# Calculated elastic constant C13, density, Poisson's ratio and Young's modulus of crystals of space group I4/mmm

For 8 crystals of space group I4/mmm, the elastic constant C13, density, Poisson's ratio and Young's modulus were calculated with PET-OMat-S using UPET and are given below.

```
crystal   C13 (GPa)  density (g/cm³)  Poisson's ratio  Young's modulus (GPa)
Sc5In2N7     112.88             5.47            0.223                  302.4
GaIn2N3      125.26             7.80            0.258                  242.5
ThRu2Si2      95.56             9.36            0.272                  221.5
Zr2Ta3N5     158.91            11.65            0.366                  216.2
CoNi2Cu2     147.26             9.00            0.326                  184.8
FeCo2Ni2     138.15             8.78            0.335                  175.6
LaMn4Ga8      26.32             7.28            0.232                  120.5
CaLaIn2       33.57             5.65            0.272                   55.8
```

In general, the density is higher where the Poisson's ratio is higher. The tendency fails for FeCo2Ni2 and ThRu2Si2. Although FeCo2Ni2 has the higher Poisson's ratio, 0.335 against 0.272, its density of 8.78 g/cm³ is lower than the 9.36 g/cm³ of ThRu2Si2. Of the crystals in the table, 3 contain indium. Their mean density is 6.31 g/cm³, while the others average 9.21 g/cm³. The density ranges from 5.47 g/cm³ for Sc5In2N7 to 11.65 g/cm³ for Zr2Ta3N5.